## On the substitution energy and maximum gap near the Fermi level of selenium-doped crystals that contain chlorine

We calculated the substitution energy and maximum gap near the Fermi level of 12 selenium-doped crystals that contain chlorine with PBEsol in Quantum ESPRESSO. The table reports the results.

```
crystal,crystal structure,defect,substitution energy (eV),max. gap near the Fermi level (eV)
Cu4BrCl3,P3m1,"Se-doped, cell of 32 atoms",0.649,0.50
Rb2ICl,P4/mmm,"Se-doped, cell of 32 atoms",3.014,2.78
KCl,rock salt,"Se-doped, cell of 32 atoms",3.619,3.75
CsRbCl2,P4/mmm,"Se-doped, cell of 32 atoms",3.355,3.47
TlCl,Cmcm,"Se-doped, cell of 24 atoms",2.435,1.67
Cs2YAgCl6,Fm-3m,"Se-doped, cell of 30 atoms",2.895,2.97
Rb4HCl3,P4/mmm,"Se-doped, cell of 32 atoms",3.374,3.18
Na2HCl,R-3m,"Se-doped, −0.8% biaxial strain in the (0001) plane, cell of 28 atoms",3.547,3.42
NaAgCl2,P4/mmm,"Se-doped, cell of 32 atoms",1.749,1.20
NaCl,Immm,"Se-doped, +0.75% biaxial strain in the (110) plane, cell of 32 atoms",3.587,3.39
Ba2BrClF2,P4mm,"Se-doped, cell of 24 atoms",3.358,3.51
YClO,P4/nmm,"Se-doped, −1.5% biaxial strain in the (001) plane, cell of 24 atoms",3.148,3.77
```

Of all crystals in the table, Se-doped KCl has the highest substitution energy, at 3.619 eV. The lowest substitution energy belongs to Se-doped Cu4BrCl3, at 0.649 eV. As a rule, a higher substitution energy goes with a larger maximum gap near the Fermi level, though the rule need not hold for every pair. Compare Se-doped NaCl with Se-doped YClO. The substitution energy is 3.587 eV for Se-doped NaCl and 3.148 eV for Se-doped YClO. The maximum gap near the Fermi level, however, is 3.39 eV for Se-doped NaCl and 3.77 eV for Se-doped YClO, so it is smaller for Se-doped NaCl.